Crystals of space group R3m and their minimum direct gaps

Below are 10 crystals of space group R3m. The columns give their minimum direct gaps. These values come from r2SCAN calculations in VASP 6.6.1. The crystal structures were relaxed beforehand with PBE+D3(BJ). The mean atomic mass is a property of the formula. The calculations do not produce it.

| crystal | minimum direct gap (eV) | mean atomic mass (u) |
|---|---|---|
| Bi3SbSe6 | 0.273 | 122 |
| BiSbTe2S | 0.278 | 124 |
| Zn2PBr | 0.291 | 60 |
| Bi3SbTe6 | 0.354 | 151 |
| Bi3SbS6 | 0.656 | 94 |
| ZnSnTeSe | 0.805 | 98 |
| SnPbP2 | 1.017 | 97 |
| AlInO3 | 1.095 | 38 |
| K4PbSeC | 1.146 | 65 |
| LaAlO3 | 1.903 | 43 |

LaAlO3 has the largest minimum direct gap in the table, at 1.903 eV. Bi3SbSe6 has the smallest, at 0.273 eV. Crystals with a larger minimum direct gap mostly have a lower mean atomic mass. This is a tendency, not a strict rule. Compare ZnSnTeSe with Zn2PBr. The minimum direct gap is larger for ZnSnTeSe, at 0.805 eV against 0.291 eV. The mean atomic mass of ZnSnTeSe, 98 u, is nevertheless higher than that of Zn2PBr, 60 u. The series Bi3SbS6 0.656 eV, Bi3SbSe6 0.273 eV, Bi3SbTe6 0.354 eV replaces one element by the next in its group. The minimum direct gap shows no steady direction. Consider the 4 crystals that contain antimony. On average their minimum direct gap is 0.390 eV. The other crystals average 1.043 eV.

Whether each of these crystals can be made remains open. Such calculations do not answer it. Some exist only on paper.